### Maximum atomic spin moment and maximum gap near the Fermi level for a set of point defects in crystals that contain iron

We report calculated maximum atomic spin moment and maximum gap near the Fermi level for 6 point defects in crystals that contain iron. Calculations used HSE06 in the unnamed code. Input structures were relaxed with r2SCAN in a separate step.

```
crystal      crystal structure                               defect  max. spin moment of an atom (μB)  max. gap near the Fermi level (eV)
FeBO3                     R-3c     O interstitial, cell of 41 atoms                             4.075                               3.530
LiLa2FeO6                  R-3  Fe-on-La antisite, cell of 40 atoms                             4.175                               2.511
CaFe2Si4O12                 C2            N-doped, cell of 38 atoms                             4.081                               2.181
Sr2FeO3                   Immm         Fe vacancy, cell of 29 atoms                             3.487                               1.978
BiFeO3                     R3c          O vacancy, cell of 39 atoms                             3.928                               1.695
CaFeSeO                   Pnma         Ca vacancy, cell of 31 atoms                             3.752                               0.741
```

In most cases the maximum gap near the Fermi level is larger where the maximum atomic spin moment is larger. Compared with the O interstitial in FeBO3, the Fe-on-La antisite in LiLa2FeO6 has a larger maximum atomic spin moment (4.175 μB against 4.075 μB), while its maximum gap near the Fermi level is smaller (2.511 eV against 3.530 eV). The O interstitial in FeBO3 and N-doped CaFe2Si4O12 have nearly equal maximum atomic spin moment (4.075 μB and 4.081 μB) but clearly different maximum gap near the Fermi level (3.530 eV and 2.181 eV).